# Shear modulus, elastic constant C44 and elastic constant C12 for a set of crystals that contain tantalum

The table lists the shear modulus, elastic constant C44 and elastic constant C12 of 7 crystals that contain tantalum, calculated with PET-OMat-S in UPET. Note on the mass column: these values follow from the formulas and are not calculated results.

| crystal | structure | shear modulus (GPa) | C44 (GPa) | mean atomic mass (u) | C12 (GPa) |
|---|---|---|---|---|---|
| TaNbW2 | P4/mmm | 60.74 | 52 | 160 | 204.0 |
| TaMnC | I-4m2 | 63.78 | 65 | 83 | 108.3 |
| Ta2VOs | Heusler | 93.67 | 83 | 151 | 166.6 |
| TiTaSi | P-62m | 95.79 | 112 | 86 | 95.2 |
| HfTaAlC | P-3m1 | 103.71 | 113 | 100 | 79.5 |
| TiTaNbCo9 | P4mm | 107.62 | 155 | 71 | 167.5 |
| Ta2NbC3 | I4/mmm | 175.38 | 138 | 82 | 246.1 |

Of the crystals in the table, Ta2NbC3 has the highest shear modulus (175.38 GPa) and TaNbW2 has the lowest shear modulus (60.74 GPa). Crystals with a higher shear modulus tend to have a higher elastic constant C44 as well, though not without exception. Not every pair follows the tendency. Ta2NbC3 has the higher shear modulus (175.38 GPa, compared with 107.62 GPa for TiTaNbCo9), yet its elastic constant C44 is lower (138 GPa, compared with 155 GPa).